## Calculated density of states near the Fermi level and maximum atomic spin moment for point defects in crystals that contain manganese

The table lists the density of states near the Fermi level and maximum atomic spin moment of 9 point defects in crystals that contain manganese, calculated with PBE in FLEUR MaX-R8.1. Structures come from an earlier relaxation with PBEsol.

```
crystal    crystal structure                                                defect  DOS within 0.4 eV of the Fermi level (states/eV per atom)  max. spin moment of an atom (μB)
Mn3AlC                 Pm-3m                                                 25% B                                                       0.84                             1.309
Mn3Fe3Si2              P-6m2                                              16.7% Ga                                                       1.04                             1.506
Mn2Co21B6              Fm-3m                            Pt-doped, cell of 29 atoms                                                       1.12                             2.544
MnFePdSi               F-43m                                                25% Pt                                                       0.46                             3.146
MnCoNi6               P4/mmm  Ni vacancy (next to 4 Co and 8 Ni), cell of 31 atoms                                                       1.16                             3.246
MnFeNi6               P4/mmm       16.7% Li, −2% biaxial strain in the (001) plane                                                       0.77                             3.320
BaMn2Sb2              I4/mmm                                                25% Mo                                                       0.68                             3.502
Nb4MnC2S4               P2/m                                                25% Br                                                       0.37                             3.698
MnPtSb          half-Heusler                                                25% Zn                                                       0.33                             4.021
```

- Where the maximum atomic spin moment is larger, the density of states near the Fermi level is usually lower.
- One exception is the Ni vacancy in MnCoNi6 compared with Mn3AlC with 25% B: a larger maximum atomic spin moment (3.246 μB against 1.309 μB), but a higher density of states near the Fermi level (1.16 states/eV per atom against 0.84 states/eV per atom).
- MnFeNi6 with 16.7% Li also deviates. Its maximum atomic spin moment of 3.320 μB is larger than the 3.146 μB of MnFePdSi with 25% Pt, but its density of states near the Fermi level of 0.77 states/eV per atom is higher than the 0.46 states/eV per atom of MnFePdSi with 25% Pt.
- At 4.021 μB, the maximum atomic spin moment of MnPtSb with 25% Zn is the largest in the table. At 1.309 μB, that of Mn3AlC with 25% B is the smallest.